Table of net spin moments per atom for crystals that contain oxygen

The net spin moments per atom of 9 crystals that contain oxygen follow. They were calculated with VASP, using TPSS. The geometries come from an earlier relaxation with PBE. Mean atomic mass comes from the chemical formula alone, not from the calculations.

<table>
<tr><th>crystal</th><th>mean atomic mass (u)</th><th>net moment per atom (μB)</th></tr>
<tr><td>MnSnO3 (R-3)</td><td>44.3</td><td>0.00</td></tr>
<tr><td>NiO (R-3m)</td><td>37.3</td><td>0.00</td></tr>
<tr><td>HfV2IrO8 (C2/m)</td><td>50.0</td><td>0.08</td></tr>
<tr><td>MgFeS2O8 (C2/m)</td><td>22.7</td><td>0.33</td></tr>
<tr><td>NbVO4 (Imm2)</td><td>34.6</td><td>0.33</td></tr>
<tr><td>SrMnFeSbO6 (R3)</td><td>41.6</td><td>0.40</td></tr>
<tr><td>SrRuO3 (cubic perovskite)</td><td>47.3</td><td>0.42</td></tr>
<tr><td>V2O3 (Pnma)</td><td>30.0</td><td>0.65</td></tr>
<tr><td>ZnCoO2 (P3m1)</td><td>39.1</td><td>0.75</td></tr>
</table>

Sorting by net spin moment per atom gives no clear order in the mean atomic mass.

Some of these crystals exist only as calculations. Whether all of them can be made is not shown here.